For 11 crystals that contain tin, the band gap, mean nearest-neighbour distance and density listed here were calculated with optB88-vdW, using CP2K. Only the mean atomic mass was not calculated, since it follows directly from the formula.

| crystal | structure | band gap (eV) | mean atomic mass (u) | mean nearest-neighbour distance (Å) | density (g/cm³) |
|---|---|---|---|---|---|
| WSnTe4 | Imma | 0.000 | 135 | 2.81 | 6.68 |
| SnSb2Te4 | R-3m | 0.198 | 125 | 3.14 | 5.97 |
| MoSnSe4 | P-3m1 | 0.000 | 88 | 2.69 | 6.11 |
| CdSnAsP | Cc | 0.000 | 84 | 2.61 | 4.96 |
| CaSn | Cmcm | 0.000 | 79 | 3.13 | 4.26 |
| SnS | Pnma | 1.104 | 75 | 2.69 | 4.69 |
| SnC | wurtzite | 1.238 | 65 | 2.21 | 6.47 |
| SnGeSiC | Pmm2 | 0.000 | 58 | 2.14 | 5.00 |
| Cu2ZnSnS4 | I-42m | 0.000 | 55 | 2.35 | 4.39 |
| SrSnO3 | I4/mcm | 1.601 | 51 | 2.19 | 6.15 |
| MgSnO3 | cubic perovskite | 0.764 | 38 | 2.18 | 4.83 |

- Crystals with a larger mean nearest-neighbour distance mostly have a higher mean atomic mass as well.
- An exception appears with CaSn and MoSnSe4. Although CaSn has the larger mean nearest-neighbour distance (3.13 Å against 2.69 Å), its mean atomic mass of 79 u is lower than the 88 u of MoSnSe4.
- Similar in mean nearest-neighbour distance (3.14 Å and 3.13 Å), the crystals SnSb2Te4 and CaSn nonetheless differ markedly in mean atomic mass, at 125 u and 79 u.